# Longitudinal speed of sound, formation energy, transverse speed of sound and density of crystals that contain zinc

I calculated the longitudinal speed of sound, formation energy, transverse speed of sound and density of 10 crystals that contain zinc with MACE-MPA-0, using MACE 0.3.16, and collected the results in the table below.

\begin{tabular}{lrrrr}
\hline
crystal & longitudinal speed of sound (km/s) & formation energy (eV/atom) & transverse speed of sound (km/s) & density (g/cm³) \\
\hline
ZnPbTe2 (R-3m) & 2.814 & -0.29 & 1.182 & 7.5 \\
MgZn2Hg2S5 (Imm2) & 4.099 & -0.65 & 2.045 & 5.1 \\
Zn3AsP (Cmme) & 4.249 & 0.01 & 1.786 & 5.1 \\
MnZnCd2S4 (Cm) & 4.329 & -0.66 & 2.072 & 4.2 \\
MgZn2TeS2 (Imm2) & 4.388 & -0.81 & 2.195 & 3.9 \\
ZnCu5O6 (Amm2) & 4.886 & -0.73 & 2.417 & 5.9 \\
MgZn2CdO4 (P1) & 5.183 & -1.72 & 2.332 & 4.9 \\
Zn2SO (P4/mmm) & 5.371 & -0.78 & 2.972 & 5.6 \\
Zn6CuO7 (Imm2) & 5.584 & -1.41 & 2.492 & 5.4 \\
Mg3ZnGe4O12 (C2) & 6.603 & -2.16 & 3.679 & 4.5 \\
\hline
\end{tabular}

As a rule, the longitudinal speed of sound is higher where the transverse speed of sound is higher, though not in every case. MgZn2Hg2S5 has a higher transverse speed of sound than Zn3AsP (2.045 km/s against 1.786 km/s), yet its longitudinal speed of sound is lower (4.099 km/s against 4.249 km/s). The transverse speed of sound is highest for Mg3ZnGe4O12, at 3.679 km/s, and lowest for ZnPbTe2, at 1.182 km/s.